## Calculated lattice parameter b, formation energy and lattice parameter a of crystals of space group P2/m that contain carbon

The following table gives calculated values of lattice parameter b, formation energy and lattice parameter a for 7 crystals of space group P2/m that contain carbon. All values were obtained with PBE in VASP.

| crystal | b (Å) | formation energy (eV/atom) | a (Å) |
|---|---|---|---|
| TaVC2 | 3.067 | −0.540 | 5.324 |
| MgZnB4C4 | 2.761 | −0.016 | 4.669 |
| InAgB4C4 | 2.795 | 0.265 | 4.717 |
| TiTaC2 | 3.124 | −0.830 | 5.397 |
| V11MnB6C2 | 3.013 | −0.645 | 5.636 |
| MgHgB4C4 | 2.743 | 0.101 | 4.628 |
| MgCdB4C4 | 2.779 | 0.038 | 4.671 |

Of the crystals listed, V11MnB6C2 has the largest lattice parameter a, at 5.636 Å, and MgHgB4C4 the smallest lattice parameter a, at 4.628 Å. Crystals with a larger lattice parameter b tend, on the whole, to have a larger lattice parameter a as well. TaVC2 departs from this trend. Its lattice parameter b is larger than that of V11MnB6C2 (3.067 Å against 3.013 Å), yet its lattice parameter a is smaller (5.324 Å against 5.636 Å). No regular progression of the lattice parameter a is seen when a single element is replaced by heavier members of its group: MgZnB4C4 4.669 Å, MgCdB4C4 4.671 Å, MgHgB4C4 4.628 Å. The 3 crystals that contain magnesium have a mean lattice parameter a of 4.656 Å, compared with 5.268 Å for the remainder.